## Table of density of states near the Fermi level, density and mean nearest-neighbour distance for crystals of space group Pm

This data set lists the density of states near the Fermi level, density and mean nearest-neighbour distance of 9 crystals of space group Pm. All values were calculated with PBE in CP2K 2026.2.

| crystal | DOS within 0.2 eV of the Fermi level (states/eV per atom) | density (g/cm³) | mean nearest-neighbour distance (Å) |
|---|---|---|---|
| Co3PdSi2Ge2 | 0.432 | 7.492 | 2.3343 |
| Ti2PtWSi4 | 0.435 | 8.106 | 2.4899 |
| NbMoCN | 0.559 | 8.262 | 2.1898 |
| Zr3TiSi4 | 0.285 | 5.264 | 2.5816 |
| CoNi2PdGe4 | 0.346 | 8.241 | 2.3868 |
| TiCoNi2Ge4 | 0.575 | 7.217 | 2.4152 |
| Pt3WSi4 | 0.432 | 11.978 | 2.4680 |
| TaNbTe5 | 0.764 | 5.934 | 2.7237 |
| Ti2V2Si3Sn | 0.741 | 5.337 | 2.4964 |

Crystals with a larger mean nearest-neighbour distance generally have a lower density, although the pattern is not without exceptions. The trend does not hold for Pt3WSi4 and Co3PdSi2Ge2. Although Pt3WSi4 has the larger mean nearest-neighbour distance of the two (2.4680 Å versus 2.3343 Å), its density of 11.978 g/cm³ is higher than that of Co3PdSi2Ge2 (7.492 g/cm³). At 11.978 g/cm³, the density of Pt3WSi4 is the highest in the table, whereas that of Zr3TiSi4, at 5.264 g/cm³, is the lowest.